The table below covers 15 films that contain nitrogen. Its columns give the surface energy, band gap and electron affinity. None of these values was measured. They come from r2SCAN calculations in the unnamed code.

\begin{tabular}{lrrrrr}
\hline
crystal & crystal structure & film & surface energy (J/m²) & band gap (eV) & electron affinity (eV) \\
\hline
MgCN2(11-20) & P6\_3/mmc & 8.1 Å & 0.852 & 3.64 & 1.698 \\
ScAlN2(010) & Pna2\_1 & 10.3 Å & 1.900 & 3.03 & 1.717 \\
ZrZnN2(11-20) & P3m1 & 9.8 Å & 1.573 & 2.53 & 1.938 \\
CdCN2(11-20) & R-3m & 5.3 Å & 0.592 & 2.52 & 2.597 \\
Li4HN(110) & I4\_1/a & 5.1 Å & 0.881 & 1.94 & 1.418 \\
GaInSbN(11-20) & R3m & 3.9 Å & 0.278 & 1.75 & 3.527 \\
GaN(110) & zinc blende & 4.9 Å & 2.101 & 1.58 & 4.133 \\
Sc2GaN3(100) & Cmc2\_1 & 16.1 Å & 1.656 & 1.38 & 1.668 \\
Al2InN3(11-20) & P3m1 & 4.9 Å & 1.927 & 1.11 & 4.004 \\
Y2GaInN4(11-20) & R-3m & 6.7 Å & 1.621 & 0.97 & 2.664 \\
YGaIn2N4(010) & Cm & 8.9 Å & 1.253 & 0.92 & 3.574 \\
Si3As3N(0001) & P6\_3/m & 7.7 Å & 0.469 & 0.79 & 4.186 \\
MgZn2N2(10-11) & P-3m1 & 10.2 Å & 1.100 & 0.54 & 3.240 \\
YSc2N3(001) & Cmcm & 11.7 Å & 1.134 & 0.54 & 2.873 \\
AlGaPN(11-20) & R3m & 10.3 Å & 0.326 & 0.43 & 4.202 \\
\hline
\end{tabular}

The largest electron affinity belongs to AlGaPN(11-20) (4.202 eV). The smallest electron affinity belongs to Li4HN(110) (1.418 eV). Crystals with a larger band gap tend to have a smaller electron affinity. GaN(110) and YSc2N3(001) break the pattern. GaN(110) has the larger band gap, at 1.58 eV against 0.54 eV. Its electron affinity, 4.133 eV, is larger than the 2.873 eV of YSc2N3(001).